So what we're looking at is formation energy, volume per atom and density for 12 crystals of space group P4/nmm, all calculated with PBEsol in VASP.

```
crystal	formation energy (eV/atom)	volume per atom (Å³)	density (g/cm³)
ZrCuPb2	-0.0732	21.157	11.168
Cu2Ag	0.1741	13.743	9.463
CeRh2P2	-1.1854	15.890	8.525
La2BiN	-1.3283	26.752	7.771
Zn2Sb	0.1095	18.644	7.497
SnPbTeSe	-0.4077	29.667	7.451
YIn2	-0.4108	25.351	6.955
YFeAsO	-1.9030	14.893	6.569
LiFeAs	-0.4793	14.075	5.416
LiAl2Cd2	0.0877	20.932	4.533
CaTi2Ga2	-0.1379	20.269	4.510
KVAs	-0.3519	26.808	3.406
```

Knowing the formation energy of a crystal in this table doesn't really tell you much about its density. Among these crystals, Cu2Ag has the highest formation energy, 0.1741 eV/atom, while YFeAsO has the lowest, −1.9030 eV/atom.